# Computed volume per atom and band gap for selected crystals that contain aluminium

For this exercise, the volume per atom and band gap of 8 crystals that contain aluminium were calculated with PBEsol, using VASP 6.6.1, and collected in the table below.

```
crystal     structure  volume per atom (Å³)  band gap (eV)
Al4GaAs4P         R3m                22.357            1.2
Al7GaAs6P2       Imm2                22.250            1.2
Al2HgS4        spinel                19.378            1.3
Y3Al3Ni2Pd        P-6                18.178            0.0
Ti2AlNi2Sb        R3m                15.956            0.5
AlB3As2N2         R3m                10.951            0.0
La2AlFeO6        I4/m                10.779            0.0
MgAlGaO4           Cm                 9.864            3.1
```

We split the table into the 3 crystals that contain gallium and the others. The mean band gap was 1.8 eV for the first group and 0.4 eV for the second. We found no clear connection between volume per atom and band gap among these crystals. Whether all of these crystals can actually be made was not settled by the calculations, and some of them exist only on paper.